### Calculated defect formation energy, outward shift of the neighbours and maximum shift of a host atom for point defects in crystals that contain silicon

Here are 10 point defects in crystals that contain silicon together with their defect formation energy, outward shift of the neighbours and maximum shift of a host atom. These values are calculated, not measured: the method is MACE-MPA-0, and the program is MACE.

```
crystal    crystal structure                                                      defect  defect formation energy (eV)  mean outward shift of neighbours (Å)  max. shift of a host atom (Å)
MoSi4C5                 P3m1                   C vacancy (site 3 of 5), cell of 39 atoms                          3.07                                 −0.04                          0.084
Pt8Si5Ge3                 Pm  Ge vacancy (next to 1 Ge, 6 Pt and 1 Si), cell of 31 atoms                          0.74                                 −0.03                          0.170
Si3Ge3Sn                Imm2        Sn vacancy (next to 2 Ge and 2 Si), cell of 27 atoms                          1.89                                 −0.39                          0.454
SiGe                    P3m1                  Ge vacancy (site 2 of 4), cell of 31 atoms                          2.49                                 −0.22                          0.274
Co2Si                   Pnma                         Co-on-Si antisite, cell of 24 atoms                          2.80                                  0.01                          0.065
Ni3Si             Cu3Au type                         Si-on-Ni antisite, cell of 32 atoms                         −0.68                                  0.00                          0.135
NbSiC2                  P3m1                          C-on-Si antisite, cell of 36 atoms                          4.15                                 −0.27                          0.430
Si3Ge3N8                  R3         N vacancy (next to 1 Ge and 2 Si), cell of 27 atoms                          3.20                                 −0.03                          0.264
Si8Ge3Sn                P3m1           Ge-on-Si antisite (site 3 of 8), cell of 36 atoms                          0.01                                  0.04                          0.040
HfSi3O8                   C2                   O vacancy (site 2 of 4), cell of 23 atoms                          5.77                                 −0.36                          0.690
```

Reading down the outward shift of the neighbours column, the Ge-on-Si antisite in Si8Ge3Sn has the largest value at 0.04 Å, and the Sn vacancy in Si3Ge3Sn has the smallest at −0.39 Å. In most rows, the outward shift of the neighbours is smaller when the maximum shift of a host atom is larger. This is a tendency rather than a strict rule. An exception appears with the Ge vacancy in Pt8Si5Ge3 and the C vacancy in MoSi4C5. Although the Ge vacancy in Pt8Si5Ge3 has the larger maximum shift of a host atom (0.170 Å against 0.084 Å), its outward shift of the neighbours of −0.03 Å is larger than the −0.04 Å of the C vacancy in MoSi4C5. The defects are neutral, and their energies are for atoms exchanged with the pure elements.